Below, 11 crystals that contain hafnium are compared by their mean nearest-neighbour distance and density of states near the Fermi level. Every entry is a calculated result, obtained with PBE in VASP.

| crystal | mean nearest-neighbour distance (Å) | DOS within 0.2 eV of the Fermi level (states/eV per atom) |
|---|---|---|
| HfSn2 (P6_222) | 3.01 | 0.42 |
| HfV (WC type) | 2.86 | 1.38 |
| HfNb2WSi4 (Pm) | 2.55 | 0.56 |
| Hf2NCl (P-6m2) | 2.42 | 0.31 |
| ZrHfCu6B (P4mm) | 2.39 | 0.79 |
| ZrHfCo4Si4 (C2/m) | 2.37 | 0.53 |
| Zr3HfCN3 (R3m) | 2.28 | 0.30 |
| Hf2NbMoN4 (I-4m2) | 2.21 | 0.55 |
| LiHf2GaO6 (P4/mmm) | 2.20 | 0.57 |
| HfNbN (P4/nmm) | 2.19 | 0.52 |
| BaHfTi2O6 (R32) | 2.04 | 0.37 |

In this table, the mean nearest-neighbour distance and the density of states near the Fermi level show no clear relation. The density of states near the Fermi level ranges from 0.30 states/eV per atom for Zr3HfCN3 to 1.38 states/eV per atom for HfV.